We start from a table of 10 films with (10-10) faces. The columns give the electron affinity, ionisation energy and band gap, which were obtained from PW91 calculations run in VASP 6.6.1. The atomic positions and cell shapes were taken from a relaxation with PBEsol.

\begin{tabular}{lrrrrr}
\hline
crystal & crystal structure & film & electron affinity (eV) & ionisation energy (eV) & band gap (eV) \\
\hline
BeO(10-10) & wurtzite & 18.7 Å & 1.4 & 7.144 & 5.7 \\
SiC(10-10) & P6\_3mc & 10.7 Å, H-capped & 2.5 & 5.067 & 2.6 \\
Al2S3(10-10) & R-3c & 7.0 Å & 4.1 & 6.283 & 2.2 \\
LiGaS2(10-10) & P-3m1 & 9.2 Å & 4.7 & 6.294 & 1.6 \\
Al6SbAs3P2(10-10) & P31m & 18.1 Å & 3.9 & 5.333 & 1.5 \\
ZnO(10-10) & wurtzite & 5.6 Å & 4.5 & 5.852 & 1.3 \\
Si(10-10) & P6\_3/mmc & 9.9 Å, H-capped & 3.8 & 4.639 & 0.8 \\
CdPb2SeS2(10-10) & P-3m1 & 14.2 Å & 4.0 & 4.833 & 0.8 \\
Al2Ga3InSb6(10-10) & P31m & 19.7 Å & 4.0 & 4.610 & 0.6 \\
NaS(10-10) & P-62m & 17.6 Å & 3.4 & 3.720 & 0.3 \\
\hline
\end{tabular}

If we sort by ionisation energy, BeO(10-10) comes out on top with 7.144 eV and NaS(10-10) ends up last with 3.720 eV. Now compare ionisation energy with band gap. On the whole, the crystals with a higher ionisation energy are also the ones whose band gap is larger. An exception appears with LiGaS2(10-10) and SiC(10-10). Although LiGaS2(10-10) has the higher ionisation energy (6.294 eV against 5.067 eV), its band gap of 1.6 eV is smaller than the 2.6 eV of SiC(10-10).